Computed formation energy and volume per atom for crystals of space group P4/mmm

Using VASP 6.6.1, PBEsol calculations were carried out for 9 crystals of space group P4/mmm. The table holds their calculated formation energy and volume per atom. The mean atomic masses were derived from the formulas alone.

| crystal | formation energy (eV/atom) | volume per atom (Å³) | mean atomic mass (u) |
|---|---|---|---|
| Ba2NaTlI6 | -1.3349 | 57.83 | 126 |
| MoSiGe | -0.3965 | 14.06 | 66 |
| La3Al2RuO9 | -2.9904 | 11.20 | 48 |
| HfTiPC | -0.7122 | 13.98 | 67 |
| MgCoO2 | -1.5624 | 9.54 | 29 |
| BaZrGa6 | -0.2669 | 20.21 | 81 |
| W3MoSe12 | 0.2305 | 29.20 | 100 |
| CeHfO4 | -3.5280 | 11.79 | 64 |
| Ba2TiNbO6 | -3.1144 | 13.15 | 51 |

The mean atomic mass mostly rose with the volume per atom across the table. MoSiGe and HfTiPC went against this tendency. MoSiGe had the larger volume per atom (14.06 Å³ against 13.98 Å³), yet its mean atomic mass (66 u) was lower than that of HfTiPC (67 u). The mean volume per atom was 11.42 Å³ for the 4 crystals that contain oxygen and 27.06 Å³ for all other entries. Of all entries, Ba2NaTlI6 gave the largest volume per atom (57.83 Å³) and MgCoO2 the smallest (9.54 Å³).